**Table of longitudinal speed of sound, elastic constant C13 and Debye temperature for crystals of space group P3m1**

The table lists longitudinal speed of sound, elastic constant C13 and Debye temperature for 14 crystals of space group P3m1, calculated with PET-OMAD-S in UPET.

```
crystal	longitudinal speed of sound (km/s)	C13 (GPa)	elastic Debye temperature (K)
Al5BPN5	10.1	79.3	883.1
Al2InN3	7.6	87.9	600.2
Al5GaAs2N4	6.8	83.1	481.1
Si7Sn	6.6	40.8	433.4
NbWC	5.6	178.6	399.1
Al4Ga2As3N3	5.6	71.4	339.9
Ga6SbAs2P3	4.8	31.5	318.7
LuInN2	4.5	93.8	296.1
Ga2SbP	4.5	29.5	287.0
GaAlSb2	4.1	25.1	250.7
ZnCdSeS	4.1	41.1	239.0
AlIn2SbAs2	4.0	31.0	236.0
Zn3Cd3TeS5	4.2	41.8	233.9
GaAuPdSb	3.6	90.0	186.8
```

Where the longitudinal speed of sound is higher, the Debye temperature is usually higher too. Compare Zn3Cd3TeS5 with GaAlSb2: longitudinal speed of sound 4.2 km/s and 4.1 km/s, Debye temperature 233.9 K and 250.7 K. Here the higher longitudinal speed of sound comes with the lower Debye temperature.